**Crystals of three elements: mean nearest-neighbour distance and maximum zone-centre phonon frequency without LO shift**

For 10 crystals of three elements, the mean nearest-neighbour distance and maximum zone-centre phonon frequency without LO shift were calculated in the unnamed plane-wave code with PBEsol. The results are tabulated here.

| crystal | mean nearest-neighbour distance (Å) | max. phonon at Γ, no LO shift (cm⁻¹) |
|---|---|---|
| ZrTi3O8 (P2) | 1.8877 | 793.50 |
| LiNbO3 (R-3) | 1.9364 | 773.68 |
| ScAlN2 (P4/mmm) | 2.1450 | 630.28 |
| SrCu2O3 (Cmmm) | 2.0060 | 608.92 |
| TiNbN2 (P4/nmm) | 2.1027 | 580.96 |
| Mg4As2S (P-6m2) | 2.4998 | 436.06 |
| Ga2SbP (P-4m2) | 2.4590 | 322.65 |
| ThGeS (I4/mmm) | 2.8419 | 272.20 |
| MgCd5Te6 (P3m1) | 2.8047 | 260.23 |
| Ta2IrW (Heusler) | 2.7577 | 185.16 |

A higher maximum zone-centre phonon frequency without LO shift mostly goes with a smaller mean nearest-neighbour distance in this table. One case against the trend: for ThGeS the maximum zone-centre phonon frequency without LO shift is 272.20 cm⁻¹ and the mean nearest-neighbour distance is 2.8419 Å, for Ta2IrW the maximum zone-centre phonon frequency without LO shift is 185.16 cm⁻¹ and the mean nearest-neighbour distance is 2.7577 Å. The higher maximum zone-centre phonon frequency without LO shift here comes with the larger mean nearest-neighbour distance. Averaged over the 3 crystals that contain oxygen, the maximum zone-centre phonon frequency without LO shift is 725.37 cm⁻¹. Averaged over the others, it is 383.93 cm⁻¹.